Calculations with r2SCAN in the unnamed plane-wave code gave substitution energy, distance to the site's neighbours, density of states near the Fermi level and change in volume per atom for 10 vanadium-doped crystals. The table collects the results.

| crystal | crystal structure | defect | substitution energy (eV) | mean distance to neighbours (Å) | DOS within 0.4 eV of the Fermi level (states/eV per atom) | change in volume (%) |
|---|---|---|---|---|---|---|
| Ta15W | Pm-3m | V-doped, cell of 32 atoms | 0.3 | 2.834 | 1.2 | −0.8 |
| MoSi2 | I4/mmm | V-doped, cell of 27 atoms | 0.3 | 2.577 | 0.2 | −0.6 |
| WB2 | P6_3/mmc | V-doped, cell of 48 atoms | −1.4 | 2.304 | 0.3 | −0.6 |
| Zr3HfC4 | Pm-3m | V-doped, cell of 32 atoms | 2.0 | 2.250 | 0.2 | −2.0 |
| TiReSi | P-62m | V-doped, cell of 27 atoms | 0.7 | 2.454 | 0.4 | 0.0 |
| Pd | fcc | V-doped, cell of 27 atoms | −1.8 | 2.707 | 1.5 | −0.6 |
| TiSi2 | Fddd | V-doped, cell of 36 atoms | 0.3 | 2.633 | 0.3 | −0.9 |
| TiAg | P4/nmm | V-doped, cell of 32 atoms | 0.7 | 2.846 | 0.6 | −0.8 |
| MoN | P6_3mc | V-doped, cell of 32 atoms | −1.3 | 2.119 | 0.4 | −0.8 |
| TiAl | C2/m | V-doped, cell of 36 atoms | 0.6 | 2.811 | 0.6 | −0.7 |

Crystals with a higher density of states near the Fermi level mostly have a larger distance to the site's neighbours as well. The rule has exceptions. Compare V-doped MoN with V-doped MoSi2. The density of states near the Fermi level of V-doped MoN is higher: 0.4 states/eV per atom against 0.2 states/eV per atom. The distance to the site's neighbours of V-doped MoN is smaller: 2.119 Å against 2.577 Å. The tendency also fails for V-doped Pd and V-doped TiAg. V-doped Pd has the higher density of states near the Fermi level, with 1.5 states/eV per atom compared with 0.6 states/eV per atom. Its distance to the site's neighbours of 2.707 Å is nonetheless smaller than the value of 2.846 Å for V-doped TiAg. The 3 crystals that contain silicon have a mean density of states near the Fermi level of 0.3 states/eV per atom. For the others the mean is 0.7 states/eV per atom. The defects are neutral. Their energies refer to atoms exchanged with the pure elements.